Using VASP, the effective electron mass, minimum direct gap and mean nearest-neighbour distance were calculated at the r2SCAN level for 11 crystals that contain barium, and the values are summarised in the following table.

```
crystal,structure,electron mass (mₑ),minimum direct gap (eV),mean nearest-neighbour distance (Å)
BaZr2PbO6,Cm,0.7,4.320,2.165
BaCaZr2O6,I-42m,1.0,4.247,2.205
BaSrZr2O6,Imm2,0.7,4.088,2.205
Ba3CaNb2O9,P6_3/mmc,1.1,3.680,2.158
Ba3MgNb2O9,P-3m1,0.8,3.479,2.165
BaZrAl2O6,I-42m,1.8,3.404,2.017
Ba3PbS4,Pm-3m,0.2,2.070,3.172
BaSrSb2O6,Cm,0.3,2.033,2.151
BaNaHfBiO6,F-43m,0.4,1.979,2.233
BaCu2S2,I4/mmm,0.3,0.749,2.565
Ba2Na2CS,P-6m2,0.3,0.654,2.814
```

- Of the crystals considered, Ba3PbS4 has the largest mean nearest-neighbour distance, at 3.172 Å, whereas BaZrAl2O6, at 2.017 Å, has the smallest.
- A larger mean nearest-neighbour distance is, on the whole, accompanied by a smaller effective electron mass.
- This tendency is not without exceptions. BaCaZr2O6 has a larger mean nearest-neighbour distance than BaSrSb2O6 (2.205 Å against 2.151 Å), yet its effective electron mass is larger (1.0 mₑ against 0.3 mₑ).
- With mean nearest-neighbour distances of 2.158 Å and 2.151 Å, Ba3CaNb2O9 and BaSrSb2O6 are nearly matched, but the effective electron mass of Ba3CaNb2O9 is 1.1 mₑ and that of BaSrSb2O6 is 0.3 mₑ.